Computed density and shear modulus of crystals of space group P4/mmm

Below are calculated density and shear modulus for 18 crystals of space group P4/mmm. The calculations used MACE-MPA-0 and ran in MACE.

| crystal | density (g/cm³) | shear modulus (GPa) |
|---|---|---|
| BaPdO2 | 6.839 | 41 |
| Ba2LaTi3O8 | 5.945 | 74 |
| Al2Pt | 7.825 | 41 |
| CsSnI2Br | 4.165 | 8 |
| Hf2TaNbC4 | 11.851 | 213 |
| DyYN2 | 7.837 | 120 |
| CoPtSi4 | 6.968 | 32 |
| Ba2SrBiP | 4.956 | 13 |
| Sr3Ti2RuO9 | 5.396 | 82 |
| Y3Zn2Ag | 5.981 | 32 |
| Ti2AlCo | 5.230 | 43 |
| Al5CoRu4 | 7.498 | 118 |
| Sr2HfPbO6 | 7.324 | 77 |
| Ca2LiInO4 | 4.032 | 31 |
| RbHf2InO6 | 7.060 | 69 |
| MnFeNi5Pd | 8.838 | 93 |
| RbHf2GaO6 | 6.805 | 76 |
| BaCa2PbSe | 4.325 | 14 |

The density ranges from 4.032 g/cm³ for Ca2LiInO4 up to 11.851 g/cm³ for Hf2TaNbC4. Crystals with a higher shear modulus mostly have a higher density as well. The rule is not strict, though. Not every crystal fits. Sr3Ti2RuO9 has a higher shear modulus than Al2Pt, 82 GPa against 41 GPa. Yet its density is lower, 5.396 g/cm³ against 7.825 g/cm³. Likewise, compare Ba2LaTi3O8 with CoPtSi4. The shear modulus is 74 GPa for Ba2LaTi3O8 and 32 GPa for CoPtSi4. The density is 5.945 g/cm³ for Ba2LaTi3O8 and 6.968 g/cm³ for CoPtSi4. Here the crystal with the higher shear modulus has the density that is lower. Group the crystals by whether they contain hafnium. The 4 that do have a mean density of 8.260 g/cm³. The others have 6.131 g/cm³.